We calculate the formation energy and maximum atomic spin moment of 14 crystals of three elements with PBE in VASP 6.6.1, and the table below gives the results. The mean atomic mass does not come from the calculations: it follows from the formula.

```json
[
  {"crystal": "Cr3Au9B5", "structure": "Amm2", "formation energy (eV/atom)": 0.43, "mean atomic mass (u)": 116.6, "max. spin moment of an atom (μB)": 3.0},
  {"crystal": "Ru4SiPb", "structure": "P-6m2", "formation energy (eV/atom)": 0.40, "mean atomic mass (u)": 106.6, "max. spin moment of an atom (μB)": 0.6},
  {"crystal": "MnCoBi4", "structure": "P2/m", "formation energy (eV/atom)": 0.17, "mean atomic mass (u)": 158.3, "max. spin moment of an atom (μB)": 3.1},
  {"crystal": "Y4Mn13B4", "structure": "Cmmm", "formation energy (eV/atom)": 0.10, "mean atomic mass (u)": 53.0, "max. spin moment of an atom (μB)": 2.8},
  {"crystal": "VCo3N", "structure": "Pm-3m", "formation energy (eV/atom)": 0.03, "mean atomic mass (u)": 48.3, "max. spin moment of an atom (μB)": 1.3},
  {"crystal": "Mn11Fe12C6", "structure": "Fm-3m", "formation energy (eV/atom)": 0.01, "mean atomic mass (u)": 46.4, "max. spin moment of an atom (μB)": 1.8},
  {"crystal": "Zr3Mn8Al", "structure": "Cm", "formation energy (eV/atom)": -0.20, "mean atomic mass (u)": 61.7, "max. spin moment of an atom (μB)": 1.7},
  {"crystal": "MnNiGe", "structure": "P6_3/mmc", "formation energy (eV/atom)": -0.23, "mean atomic mass (u)": 62.1, "max. spin moment of an atom (μB)": 2.9},
  {"crystal": "Fe3CoB4", "structure": "Pm", "formation energy (eV/atom)": -0.37, "mean atomic mass (u)": 33.7, "max. spin moment of an atom (μB)": 1.3},
  {"crystal": "Ca3Al7Ni2", "structure": "R-3m", "formation energy (eV/atom)": -0.41, "mean atomic mass (u)": 35.5, "max. spin moment of an atom (μB)": 0.0},
  {"crystal": "Ni4S5F3", "structure": "Imm2", "formation energy (eV/atom)": -0.53, "mean atomic mass (u)": 37.7, "max. spin moment of an atom (μB)": 1.2},
  {"crystal": "LuAl2Ni3", "structure": "P6/mmm", "formation energy (eV/atom)": -0.60, "mean atomic mass (u)": 67.5, "max. spin moment of an atom (μB)": 0.0},
  {"crystal": "CaCu5O6", "structure": "P3m1", "formation energy (eV/atom)": -0.76, "mean atomic mass (u)": 37.8, "max. spin moment of an atom (μB)": 0.5},
  {"crystal": "NaMnF4", "structure": "P2_1/c", "formation energy (eV/atom)": -2.62, "mean atomic mass (u)": 25.7, "max. spin moment of an atom (μB)": 3.7}
]
```

As a tendency, the table pairs a higher formation energy with a higher mean atomic mass. Mn11Fe12C6 and LuAl2Ni3 go against this tendency: Mn11Fe12C6 has the higher formation energy (0.01 eV/atom against -0.60 eV/atom), yet its mean atomic mass is lower, 46.4 u against 67.5 u. A second exception involves VCo3N and MnNiGe: VCo3N has the higher formation energy (0.03 eV/atom against -0.23 eV/atom), yet its mean atomic mass is lower than that of MnNiGe (48.3 u against 62.1 u). Of all entries, Cr3Au9B5 shows the highest formation energy (0.43 eV/atom) and NaMnF4 the lowest formation energy (-2.62 eV/atom).